## Crystals that contain aluminium and their calculated degree of spin polarisation near the Fermi level and density of states near the Fermi level

We calculated the degree of spin polarisation near the Fermi level and density of states near the Fermi level of 7 crystals that contain aluminium with r2SCAN, using VASP, and the results are collected in the following table. These calculations were performed on structures relaxed earlier with PBEsol. The mean atomic mass is not a calculated quantity but follows directly from the chemical formula.

```
crystal    structure  degree of spin polarisation (%)  DOS within 0.2 eV of the Fermi level (states/eV per atom)  mean atomic mass (u)
La2AlNiO6     P4/mmm                             9.93                                                        0.1                  45.9
EuAl2Si2       P-3m1                            86.14                                                        0.9                  52.4
AlCo4W         F-43m                            34.35                                                        1.0                  74.4
Y2AlRuO6      P4/mmm                            86.85                                                        0.2                  40.2
CrAlFe2      Heusler                            99.73                                                        0.7                  47.7
AlCo3          Fm-3m                            59.25                                                        0.7                  50.9
TiAlO3           R3c                           100.00                                                        0.5                  24.6
```

The mean atomic mass tends to be higher where the density of states near the Fermi level is higher, although the trend is not strict. One departure from the trend involves TiAlO3 and La2AlNiO6: TiAlO3 has the higher density of states near the Fermi level of the two (0.5 states/eV per atom versus 0.1 states/eV per atom) but the lower mean atomic mass (24.6 u versus 45.9 u). Those 3 crystals that contain oxygen show a mean density of states near the Fermi level of 0.3 states/eV per atom, whereas the others show 0.8 states/eV per atom. Among the crystals considered, AlCo4W has the highest density of states near the Fermi level (1.0 states/eV per atom) and La2AlNiO6 the lowest (0.1 states/eV per atom).